**Memo on band gaps of crystals that contain oxygen**

For 11 crystals that contain oxygen I calculated the band gaps with LDA in Quantum ESPRESSO. The results are in the table that follows. Before these calculations, all structures had been relaxed with rVV10. Mean atomic mass is fixed by the formula, so it is not a result of these calculations. With LDA, calculated band gaps usually come out below the measured ones.

```
crystal           band gap (eV)  mean atomic mass (u)
MnFeH4O4 (P2/m)           0.000                 17.88
CdO (P4/nmm)              0.000                 64.20
Pb2TeO (P-4m2)            0.000                139.50
ZnO (P4/nmm)              0.000                 40.69
Pb2SO (Pmc2_1)            0.745                115.61
SnPbO2 (P4mm)             0.799                 89.48
PH13C16O2 (P-1)           1.126                  8.38
SrSnO2 (P4mm)             1.243                 59.58
TaPb2BiO6 (Pmm2)          1.244                 90.03
PbO (P4/nmm)              1.260                111.60
Ba2TaBiO6 (Pmm2)          1.888                 76.06
```

I see no clear relation between mean atomic mass and band gap in this table.